### Band gap and mean nearest-neighbour distance of crystals that contain hydrogen

With PBEsol in CP2K, the band gap and mean nearest-neighbour distance were calculated for 10 crystals that contain hydrogen. The results are listed in the table.

```
crystal           structure  band gap (eV)  mean nearest-neighbour distance (Å)
KHCl2                I4/mcm            5.4                                 1.98
Sr2H3NO6              P-62m            2.7                                 1.35
CsSrH3     cubic perovskite            2.5                                 2.61
KH2Br2ClO                Pc            2.1                                 1.83
KH2Br3O                  Pc            2.1                                 1.89
Na2PtH4              I4/mmm            1.8                                 1.89
LuH2               fluorite            0.0                                 2.14
Cu2H3BrO3              R-3m            0.0                                 1.36
Cu2H3ClO3              R-3m            0.0                                 1.34
Ag2H              CdI2 type            0.0                                 2.12
```

A clear link between mean nearest-neighbour distance and band gap is not seen here. At the top of the range in mean nearest-neighbour distance stands CsSrH3, with 2.61 Å. At the bottom stands Cu2H3ClO3, with 1.34 Å. Nearly equal mean nearest-neighbour distance does not mean equal band gap here. Sr2H3NO6 has 1.35 Å and 2.7 eV. Cu2H3ClO3 has 1.34 Å and 0.0 eV.

Whether each of these crystals can actually be made is not shown by such calculations. Some are known only on paper.